Table of computed lattice thermal conductivity at 300 K, mean nearest-neighbour distance and maximum zone-centre phonon frequency without LO shift for crystals of three elements

This table gives calculated values of the lattice thermal conductivity at 300 K, mean nearest-neighbour distance and maximum zone-centre phonon frequency without LO shift for 8 crystals of three elements. The calculations used PBEsol and were carried out in the unnamed plane-wave code. The mean atomic mass requires no calculation of the crystal, since it is fixed by the chemical formula.

```
crystal	structure	mean atomic mass (u)	lattice thermal conductivity at 300 K (W/(m K))	mean nearest-neighbour distance (Å)	max. phonon at Γ, no LO shift (cm⁻¹)
ZnIn2Te4	I-4	115.06	2.5	2.6936	182
MgHgSe2	I-42d	95.71	1.1	2.5911	284
Al2In3As5	R3m	77.30	14.6	2.5335	358
Ga5InAs6	P3m1	76.08	16.1	2.4692	269
Ga3AlAs4	R3m	66.98	29.1	2.4509	366
Al2In3N5	R3m	46.85	46.7	2.0053	765
MgZrN2	R-3m	35.89	17.1	2.2285	626
CuSi2P3	Imm2	35.44	27.8	2.2281	516
```

- Of all the entries, Al2In3N5 shows the highest lattice thermal conductivity at 300 K (46.7 W/(m K)), while MgHgSe2 shows the lowest lattice thermal conductivity at 300 K (1.1 W/(m K)).
- In general, the lattice thermal conductivity at 300 K tends to be lower where the mean nearest-neighbour distance is larger.
- A counterexample is provided by ZnIn2Te4 and MgHgSe2. With a mean nearest-neighbour distance of 2.6936 Å, ZnIn2Te4 exceeds the 2.5911 Å of MgHgSe2 in this respect, yet its lattice thermal conductivity at 300 K is higher: 2.5 W/(m K), as opposed to 1.1 W/(m K) for MgHgSe2.
- The 3 crystals that contain aluminium have a mean lattice thermal conductivity at 300 K of 30.1 W/(m K), while the remaining crystals have a mean of 12.9 W/(m K).